## Calculated lattice parameter a and band gap of crystals of space group Fm-3m that contain fluorine

For 7 crystals of space group Fm-3m that contain fluorine, the lattice parameter a and band gap were calculated with vdW-DF-C09, using SIESTA, and are given below. The column of mean atomic mass was derived from the formulas alone.

| crystal | a (Å) | mean atomic mass (u) | band gap (eV) |
|---|---|---|---|
| NaPF6 | 7.704 | 21 | 7.083 |
| CaSiF6 | 7.874 | 23 | 7.351 |
| KNaZn2F6 | 8.068 | 31 | 3.862 |
| CsKMg2F6 | 8.226 | 33 | 6.696 |
| CaSnF6 | 8.432 | 34 | 5.159 |
| CaPbF6 | 8.623 | 45 | 3.147 |
| Cs2MnTlF6 | 9.026 | 64 | 0.000 |

The calculated band gap was largest for CaSiF6 (7.351 eV) and smallest for Cs2MnTlF6 (0.000 eV). Where the mean atomic mass was higher, the band gap was usually smaller. CaSiF6 and NaPF6 went against this. With a mean atomic mass of 23 u, CaSiF6 exceeded NaPF6, at 21 u, yet the band gap of CaSiF6 was 7.351 eV and thus larger than the 7.083 eV of NaPF6.